Mean nearest-neighbour distance and density for a set of crystals of space group P-6m2

For this part of the work we calculated the mean nearest-neighbour distance and density of 13 crystals of space group P-6m2, using PBEsol as implemented in the unnamed plane-wave code, and the results are collected in the table below. Not all of the crystals considered here are necessarily accessible in practice, as calculations of this kind cannot show that, and some exist only on paper.

```
crystal     mean nearest-neighbour distance (Å)  density (g/cm³)
Li7Mg                                      3.03            0.753
HfTaAl3C4                                  2.07            7.973
InAg2Sb                                    2.81            8.387
GaRu3Ge2                                   2.56            8.721
GeSnPb2                                    2.79            7.596
InCu2Ag                                    2.51            8.387
VMo3N4                                     2.12            8.610
RbGe2AsBr2                                 2.95            4.734
NbMo3N4                                    2.16            9.056
TaMo3N4                                    2.16           10.874
K3Na3Bi2                                   3.39            3.344
RuMo3N4                                    2.10            9.353
AlMo4SiN2                                  2.27            7.844
```

Among these crystals, TaMo3N4 has the highest density, at 10.874 g/cm³, while Li7Mg has the lowest, at 0.753 g/cm³. The table suggests that a higher density goes, more often than not, with a smaller mean nearest-neighbour distance. Against this trend, GaRu3Ge2 combines a higher density than HfTaAl3C4 (8.721 g/cm³ versus 7.973 g/cm³) with a mean nearest-neighbour distance that is larger (2.56 Å versus 2.07 Å). The 5 crystals that contain molybdenum have a mean density of 9.147 g/cm³, against 6.237 g/cm³ for the remaining ones. Along VMo3N4 8.610 g/cm³, NbMo3N4 9.056 g/cm³, TaMo3N4 10.874 g/cm³, where only one element is replaced by the next one down its group, each step brings a rise in the density.